For 11 crystals of space group R-3, the minimum direct gap, mean nearest-neighbour distance and formation energy were calculated with PBE, using VASP, and are listed below.

| crystal | minimum direct gap (eV) | mean nearest-neighbour distance (Å) | formation energy (eV/atom) |
|---|---|---|---|
| CaPdCl6 | 1.2 | 2.4055 | −1.085 |
| CaLa2SnO6 | 4.2 | 2.1749 | −2.841 |
| La3AlO6 | 4.0 | 2.1212 | −3.259 |
| CaZrO3 | 4.8 | 2.1137 | −3.323 |
| La2GaInO6 | 3.2 | 2.1040 | −2.568 |
| LaMg2TaO6 | 4.3 | 2.0608 | −2.920 |
| La2LuAlO6 | 4.4 | 2.0580 | −3.403 |
| La2ZnNiO6 | 1.0 | 2.0276 | −2.268 |
| MoPbH2O6 | 1.1 | 1.5673 | −1.046 |
| MoSnH2O6 | 1.9 | 1.5629 | −1.268 |
| CdHgC2O6 | 2.3 | 1.5149 | −1.166 |

In most cases, a higher formation energy goes with a smaller minimum direct gap. CaPdCl6 and La2ZnNiO6 depart from this tendency. The formation energy of CaPdCl6 is higher (−1.085 eV/atom against −2.268 eV/atom), but its minimum direct gap is larger (1.2 eV against 1.0 eV). In the table, the minimum direct gap of CaZrO3 (4.8 eV) is the largest, and that of La2ZnNiO6 (1.0 eV) the smallest.